**Computed distance to the site's neighbours and substitution energy, point defects in crystals that contain silver**

Calculated values of distance to the site's neighbours and substitution energy follow for 9 point defects in crystals that contain silver. Method: PET-OMAD-S. Program: UPET.

```
crystal     crystal structure                                                               defect  mean distance to neighbours (Å)  substitution energy (eV)
Ag                        fcc                                           Zn-doped, cell of 27 atoms                           2.8374                    -0.149
ZnAg2SiO4                  Pc                                           Ga-doped, cell of 32 atoms                           1.8484                     4.269
ZrAg                     R-3m                                           Hf-doped, cell of 32 atoms                           2.9964                     0.070
LiAg7                   Fm-3m                                           Cu-doped, cell of 32 atoms                           2.8012                     0.269
ScZrAgSe4                Imma                                            N-doped, cell of 56 atoms                           2.1129                     0.844
Mg2AgPd                  Cmmm  Au-doped, +1.2% biaxial strain in the (110) plane, cell of 32 atoms                           3.0378                    -0.740
Li3Ag                P6_3/mmc                                           Mg-doped, cell of 24 atoms                           2.8982                    -0.081
BeAg2SiS4                 I-4                                            B-doped, cell of 40 atoms                           1.9376                     1.154
Al4Ni2AgRu             P4/mmm                                           Cu-doped, cell of 32 atoms                           2.5232                    -0.629
```

The distance to the site's neighbours ranges from 1.8484 Å for Ga-doped ZnAg2SiO4 to 3.0378 Å for Au-doped Mg2AgPd. As a rule, though with exceptions, a crystal with a larger distance to the site's neighbours here has a lower substitution energy. Hf-doped ZrAg goes against this. Its distance to the site's neighbours is larger than that of Cu-doped Al4Ni2AgRu (2.9964 Å against 2.5232 Å), yet its substitution energy is higher (0.070 eV against -0.629 eV).